### Minimum direct gap and effective electron mass across crystals that contain germanium, computed values

The table below lists the minimum direct gap and effective electron mass of 7 crystals that contain germanium, all calculated with rev-vdW-DF2 in CP2K 2026.2. Before these calculations, the structures had already been relaxed with PBEsol.

| crystal | structure | minimum direct gap (eV) | electron mass (mₑ) |
|---|---|---|---|
| GeSn5N8 | Pm | 0.43 | 0.13 |
| In2Ge2O7 | C2/m | 1.96 | 0.23 |
| Si3GeO8 | R-3 | 2.79 | 0.37 |
| MgGeN2 | R-3m | 2.79 | 0.39 |
| Mg2GeO4 | spinel | 3.38 | 0.33 |
| Si5GeN8 | Pm | 4.36 | 0.51 |
| Si2GeO6 | C2 | 4.90 | 0.51 |

For the 3 crystals that contain silicon, the effective electron mass averages 0.46 mₑ, compared with 0.27 mₑ for all the others. Crystals with a larger minimum direct gap tend to have a larger effective electron mass as well, though this is not a strict rule. The tendency does not hold for Mg2GeO4 and MgGeN2. The minimum direct gap of Mg2GeO4 is larger, 3.38 eV compared with 2.79 eV, but its effective electron mass, 0.33 mₑ, is smaller than that of MgGeN2, 0.39 mₑ.